The table below lists the mean nearest-neighbour distance, band gap, minimum optical phonon frequency and maximum zone-centre phonon frequency without LO shift of 8 crystals that contain chlorine, calculated at the PBE+D3(BJ) level with VASP.

```
crystal     structure  mean nearest-neighbour distance (Å)  band gap (eV)  min. optical phonon at Γ (cm⁻¹)  max. phonon at Γ, no LO shift (cm⁻¹)
K3BrCl2         P-3m1                                3.264            4.7                               90                                   130
Sb2Te2ICl        P3m1                                2.989            0.6                               23                                   201
InTeCl         P6_3mc                                2.849            0.6                              −28                                   209
CaCdCl4          C2/m                                2.676            3.8                               53                                   254
NaInCl4          P3m1                                2.663            0.4                               49                                   261
TaInAs2Cl2         Pm                                2.549            0.0                              −59                                   249
CuSbPCl          P3m1                                2.545            0.4                               40                                   321
MgZnAsCl         P3m1                                2.465            0.0                               39                                   306
```

The data suggest that the band gap is generally larger for crystals with a larger mean nearest-neighbour distance. Compare Sb2Te2ICl with CaCdCl4: mean nearest-neighbour distance 2.989 Å against 2.676 Å, band gap 0.6 eV against 3.8 eV. Here the larger mean nearest-neighbour distance comes with a smaller band gap, contrary to the tendency. The mean nearest-neighbour distance hardly differs between CaCdCl4 and NaInCl4 (2.676 Å, 2.663 Å), whereas the band gap does (3.8 eV, 0.4 eV). Splitting the table, the 3 crystals that contain indium give a mean band gap of 0.3 eV and the others 1.9 eV.

Band gaps from PBE+D3(BJ) are typically lower than those measured. Where the table gives a phonon frequency below zero, this is an imaginary frequency, and the structure cannot be regarded as stable in this form.